## Calculated band gaps: crystals of three elements

The table below lists the band gaps of 13 crystals of three elements, calculated with r2SCAN+rVV10 in VASP. The structures used here come from an earlier relaxation with r2SCAN+D3(BJ), not with the method of the present calculations. Unlike the other columns, the mean atomic mass comes straight from the formula and not from the calculations.

| crystal | structure | mean atomic mass (u) | band gap (eV) |
|---|---|---|---|
| NbSnS4 | P2/m | 56.6 | 0.00 |
| ReMoSe4 | Cm | 99.7 | 0.00 |
| TaSeS | R3m | 97.3 | 0.00 |
| ReMoSe4 | P-6m2 | 99.7 | 0.00 |
| NbMoS4 | Cm | 52.8 | 0.00 |
| B6AsN5 | P-6m2 | 17.5 | 0.16 |
| Hf2TiSe6 | C2/m | 97.6 | 0.22 |
| ZnSnN2 | P2_1/c | 53.0 | 0.46 |
| ZrSn3S8 | P2/m | 58.7 | 0.87 |
| MoSeS | Cm | 69.0 | 0.90 |
| MgSn3O4 | I4mm | 55.6 | 1.06 |
| Bi2S2O | P4/nmm | 99.6 | 1.08 |
| AlGeTe3 | P-31m | 96.5 | 1.35 |

The band gap and the mean atomic mass vary here without any evident relation to each other. MgSn3O4 (band gap 1.06 eV, mean atomic mass 55.6 u) and Bi2S2O (band gap 1.08 eV, mean atomic mass 99.6 u) show that two crystals with nearly equal band gap can differ clearly in mean atomic mass.